For each of 10 single layers, the table records the energy above the bulk, mean nearest-neighbour distance and band gap as calculated with r2SCAN+D3(BJ) in VASP.

```
crystal     energy above the bulk (J/m²)  mean nearest-neighbour distance (Å)  band gap (eV)
LaI3                                0.15                                3.176          3.592
Pt2SnSe4S2                          0.31                                2.465          1.935
GeAs                                0.36                                2.439          1.803
CdPbTe2                             0.26                                2.881          1.244
NbI2O                               0.25                                2.334          1.182
ZrHfSe3S                            0.33                                2.609          0.874
AgBiPCl                             0.92                                2.623          0.502
Zr2HfTiSe8                          0.36                                2.628          0.436
Ti2PTe2                             0.44                                2.593          0.000
NbW3SeS7                            0.48                                2.419          0.000
```

A larger band gap generally goes with a lower energy above the bulk in this table, with some exceptions. The tendency does not hold for Pt2SnSe4S2 and NbI2O. With a band gap of 1.935 eV, Pt2SnSe4S2 exceeds NbI2O (1.182 eV), while its energy above the bulk of 0.31 J/m² is higher than the 0.25 J/m² of NbI2O. AgBiPCl and Ti2PTe2 also depart from the tendency: AgBiPCl has the larger band gap (0.502 eV against 0.000 eV), yet its energy above the bulk of 0.92 J/m² is higher than the 0.44 J/m² of Ti2PTe2. The energy above the bulk ranges from 0.15 J/m² for LaI3 to 0.92 J/m² for AgBiPCl.